Table entries give the band gaps for 8 crystals of space group I-4m2. These values come from PBEsol calculations carried out in PySCF 2.15.1. Structural relaxation preceded these calculations and was done with r2SCAN. The column of mean atomic masses is derived from the formula, not from the calculations.

| crystal | band gap (eV) | mean atomic mass (u) |
|---|---|---|
| Ga2CuAsS2 | 0.0 | 57 |
| In2AgAsSe2 | 0.0 | 95 |
| In5SbP4 | 0.0 | 82 |
| Ga2CuSbS2 | 0.0 | 65 |
| Al2BAsP2 | 0.6 | 34 |
| Al5As2P3 | 1.4 | 38 |
| YTaSiGeO8 | 3.4 | 42 |
| TaAlSiGeO8 | 3.6 | 36 |

A larger band gap usually goes together with a lower mean atomic mass in this table. The tendency does not hold for YTaSiGeO8 and Al2BAsP2: YTaSiGeO8 has the larger band gap, 3.4 eV against 0.6 eV, but a higher mean atomic mass, 42 u against 34 u. With PBEsol, calculated band gaps are usually smaller than the measured values.